Crystals that contain scandium: minimum optical phonon frequency, mean nearest-neighbour distance and maximum zone-centre phonon frequency without LO shift

Calculated quantities: minimum optical phonon frequency, mean nearest-neighbour distance and maximum zone-centre phonon frequency without LO shift. Set: 11 crystals that contain scandium. Method: SevenNet-0. Program: SevenNet.

| crystal | structure | min. optical phonon at Γ (cm⁻¹) | mean nearest-neighbour distance (Å) | max. phonon at Γ, no LO shift (cm⁻¹) |
|---|---|---|---|---|
| ScZn2Al3O8 | R-3m | 165.45 | 1.9549 | 690.6 |
| BaScNbSnO6 | R3m | 38.55 | 2.1389 | 745.5 |
| KScHf2O6 | P4/mmm | −264.40 | 2.1891 | 826.3 |
| ScGeSbTe2Se2 | I-4m2 | −71.70 | 2.8309 | 168.6 |
| ScInCdO4 | R3m | 55.68 | 2.1361 | 533.3 |
| Sc2SO2 | I4/mmm | −67.02 | 2.2666 | 599.7 |
| YScInN3 | I4mm | 115.72 | 2.2959 | 522.0 |
| Sc2ZrPbO6 | R32 | −243.10 | 2.0728 | 685.5 |
| Sc2GaInSe6 | R3 | 41.04 | 2.6562 | 217.0 |
| Sc2Ge2Te5 | Cm | 31.62 | 2.8423 | 179.4 |
| Sc4InN5 | Immm | 118.97 | 2.2493 | 591.4 |

Mean nearest-neighbour distance ranges from 1.9549 Å for ScZn2Al3O8 to 2.8423 Å for Sc2Ge2Te5. Crystals with a higher maximum zone-centre phonon frequency without LO shift mostly have a smaller mean nearest-neighbour distance. KScHf2O6 and Sc2ZrPbO6 deviate from this tendency. KScHf2O6 has the higher maximum zone-centre phonon frequency without LO shift of the two (826.3 cm⁻¹ against 685.5 cm⁻¹), yet its mean nearest-neighbour distance is larger than that of Sc2ZrPbO6 (2.1891 Å against 2.0728 Å).

The table gives the computed phonon frequencies. Imaginary frequencies appear with a negative sign and show that the structure, in this form, is not stable.